Using UPET 0.3.1 and PET-OMat-S, we determined the change in volume per atom and distance to the site's neighbours of 9 cobalt-doped crystals. The table summarizes these results.

```
crystal   crystal structure                                                              defect  change in volume (%)  mean distance to neighbours (Å)
TlBiSe2                R-3m  Co-doped, +2% biaxial strain in the (0001) plane, cell of 28 atoms                -4.188                            2.750
Ga5Pd                I4/mcm                                          Co-doped, cell of 24 atoms                -2.489                            2.584
YPtSb          half-Heusler                                          Co-doped, cell of 48 atoms                -0.816                            2.765
Ir3W               P6_3/mmc                                          Co-doped, cell of 24 atoms                -0.965                            2.717
ZnTe            zinc blende                                          Co-doped, cell of 54 atoms                -0.281                            2.610
Ni                      fcc                                          Co-doped, cell of 27 atoms                 0.030                            2.470
CrIr3            Cu3Au type                                          Co-doped, cell of 32 atoms                -0.703                            2.666
ZnCdO2                 P3m1                                          Co-doped, cell of 36 atoms                -0.067                            2.037
Ni4Si3Ge                 Pm                                          Co-doped, cell of 32 atoms                -0.234                            2.497
```

The data showed a general tendency for the distance to the site's neighbours to be smaller where the change in volume per atom was larger. The tendency did not hold for Co-doped YPtSb compared with Co-doped Ga5Pd: with a larger change in volume per atom (-0.816 % against -2.489 %), Co-doped YPtSb had a larger distance to the site's neighbours, 2.765 Å against 2.584 Å. The calculations placed Co-doped YPtSb at the top of the range in distance to the site's neighbours, with 2.765 Å, and Co-doped ZnCdO2 at the bottom, with 2.037 Å.